# Calculated maximum zone-centre phonon frequency without LO shift, longitudinal speed of sound, shear modulus and bulk modulus of crystals that contain nitrogen

The table below lists the maximum zone-centre phonon frequency without LO shift, longitudinal speed of sound, shear modulus and bulk modulus of 16 crystals that contain nitrogen, which we calculate with SevenNet-0 in SevenNet 0.13.0.

```
crystal           max. phonon at Γ, no LO shift (cm⁻¹)  longitudinal speed of sound (km/s)  shear modulus (GPa)  bulk modulus (GPa)
Zr5C2N3 (C2/m)                                   579.0                                7.56               119.93                 232
HfTa2W4N7 (C2/m)                                 573.0                                5.13                80.20                 295
ZrPbN2 (R-3m)                                    516.2                                4.96                50.42                 152
TaNb3C2N2 (C2/m)                                 597.8                                6.65               102.38                 281
Ti4CrN5 (Immm)                                   512.9                                8.81               108.93                 278
Ti3Nb2N5 (R-3m)                                  593.4                                7.80                96.14                 269
Cr3GaN (Pm-3m)                                   611.4                                6.42                51.78                 224
Hf2GeN4 (R3m)                                    775.4                                5.17                39.66                 196
NaAuC2N2 (R-3)                                  2181.8                                2.89                 8.27                  23
NbVCN (P3m1)                                     592.7                                7.73               103.04                 267
Nb6CN2 (P312)                                    551.1                                6.77                69.69                 269
BeGeN2 (I-42d)                                   722.2                                8.50               115.95                 197
HfCd2SiN4 (Pc)                                   802.2                                5.23                49.08                 131
Si2PbN4 (I-42d)                                  807.6                                6.04                56.45                 151
ZrVN2 (P4/mmm)                                   462.3                                7.85                71.45                 307
CdSiSbN (P3m1)                                   786.7                                3.65                11.63                  57
```

The table shows a general tendency for the bulk modulus to decrease as the maximum zone-centre phonon frequency without LO shift increases, although not in every case. TaNb3C2N2 and ZrPbN2 go against this tendency: TaNb3C2N2 has the higher maximum zone-centre phonon frequency without LO shift (597.8 cm⁻¹ against 516.2 cm⁻¹), yet its bulk modulus is higher (281 GPa against 152 GPa). The maximum zone-centre phonon frequency without LO shift is highest for NaAuC2N2, at 2181.8 cm⁻¹, and lowest for ZrVN2, at 462.3 cm⁻¹. A close match in maximum zone-centre phonon frequency without LO shift, 775.4 cm⁻¹ for Hf2GeN4 and 786.7 cm⁻¹ for CdSiSbN, comes here with a clear gap in bulk modulus, 196 GPa against 57 GPa.

Calculations of this kind do not show whether all of these crystals can be made, and some of them exist only on paper.